### Table of work function and density of states near the Fermi level: films that contain magnesium

I ran PBEsol calculations in GPAW for 14 films that contain magnesium and collected their work function and density of states near the Fermi level in the table below.

| crystal | crystal structure | film | work function (eV) | DOS within 0.2 eV of the Fermi level (states/eV per atom) |
|---|---|---|---|---|
| Lu2Mg3Sc(11-20) | – | 10 Å, Sc at the surface | 3.353 | 1.599 |
| MgZr6Sn(111) | – | 10 Å, Sn at the surface | 4.142 | 1.361 |
| MgMnGe(100) | P4/nmm | 5.7 Å | 4.122 | 0.684 |
| MgCu2O3(010) | Pmmn | 9.3 Å | 5.494 | 0.612 |
| MgInCd(010) | – | 9 Å, Cd at the surface | 3.805 | 0.605 |
| MgCuO2(100) | Pmn2_1 | 8.3 Å | 5.185 | 0.543 |
| Mg2PtSi(10-10) | P6_3/mmc | 3.7 Å | 3.366 | 0.497 |
| LaMgAl4Ge4(11-20) | – | 8 Å, Mg at the surface | 4.079 | 0.490 |
| Mg3Cd(111) | – | 13 Å, Cd at the surface | 3.909 | 0.462 |
| MgSb2(100) | P2_1/m | 9.1 Å | 4.384 | 0.440 |
| Ba5Mg3In2Ge5(100) | – | 12 Å, In at the surface | 3.274 | 0.371 |
| Mg3Zn2Bi5(11-20) | – | 9 Å, Zn at the surface | 3.993 | 0.317 |
| Mg3Cd2Bi5(11-20) | – | 9 Å, Cd at the surface | 3.885 | 0.298 |
| MgAl2Si2(11-20) | – | 8 Å, Al at the surface | 4.280 | 0.125 |

I get the highest density of states near the Fermi level for Lu2Mg3Sc(11-20), at 1.599 states/eV per atom, and the lowest density of states near the Fermi level for MgAl2Si2(11-20), at 0.125 states/eV per atom. There is no clear tendency linking work function and density of states near the Fermi level among these entries. For MgZr6Sn(111) I get a work function of 4.142 eV and for LaMgAl4Ge4(11-20) one of 4.079 eV, so nearly the same. Their densities of states near the Fermi level, 1.361 states/eV per atom and 0.490 states/eV per atom, are clearly apart.